## A table of substitution energy, change in volume per atom and distance to the site's neighbours for titanium-doped crystals that contain carbon

Here we have calculated the substitution energy, change in volume per atom and distance to the site's neighbours for 14 titanium-doped crystals that contain carbon, using r2SCAN as the method and the unnamed code as the program, and collected the results in a table.

\begin{tabular}{lrrrrr}
\hline
crystal & crystal structure & defect & substitution energy (eV) & change in volume (\%) & mean distance to neighbours (Å) \\
\hline
Hf2CO & R-3m & Ti-doped, cell of 28 atoms & -0.07 & -1.050 & 2.286 \\
Zr3HfC4 & Cmmm & Ti-doped, −2.4\% biaxial strain in the (110) plane, cell of 32 atoms & 0.44 & -0.503 & 2.270 \\
ZrTa2C3 & P-3m1 & Ti-doped, cell of 24 atoms & 0.22 & -1.712 & 2.260 \\
ZrNb3C4 & R-3m & Ti-doped, cell of 32 atoms & 0.19 & -1.334 & 2.249 \\
ZrTa4C5 & C2/m & Ti-doped, cell of 30 atoms & -0.90 & -0.438 & 2.232 \\
Ta3CN2 & R32 & Ti-doped, cell of 24 atoms & -0.09 & -0.629 & 2.231 \\
TaC & rock salt & Ti-doped, cell of 54 atoms & -1.14 & -0.222 & 2.227 \\
Ta3Nb2C5 & R-3m & Ti-doped, cell of 40 atoms & -0.98 & -0.448 & 2.218 \\
TaNbC2 & Cm & Ti-doped, cell of 24 atoms & -0.94 & -0.761 & 2.218 \\
ZrHfC & Pmn2\_1 & Ti-doped, cell of 24 atoms & 0.19 & -1.142 & 2.184 \\
TaVC2 & R-3m & Ti-doped, cell of 28 atoms & -0.97 & -0.791 & 2.170 \\
Hf8C5 & R-3m & Ti-doped, cell of 26 atoms & 0.10 & -0.898 & 2.164 \\
W2C & P-31m & Ti-doped, cell of 27 atoms & -2.05 & -0.078 & 2.111 \\
Sc4C3 & I-43d & Ti-doped, cell of 56 atoms & 0.52 & -0.653 & 2.066 \\
\hline
\end{tabular}

Sorting the table by distance to the site's neighbours leaves the values of substitution energy in no recognisable order, so the two appear unrelated in this set. Looking only at the distance to the site's neighbours, we could hardly tell Ti-doped Ta3CN2 (2.231 Å) from Ti-doped TaC (2.227 Å). Their substitution energy, on the other hand, is clearly different, with −0.09 eV and −1.14 eV.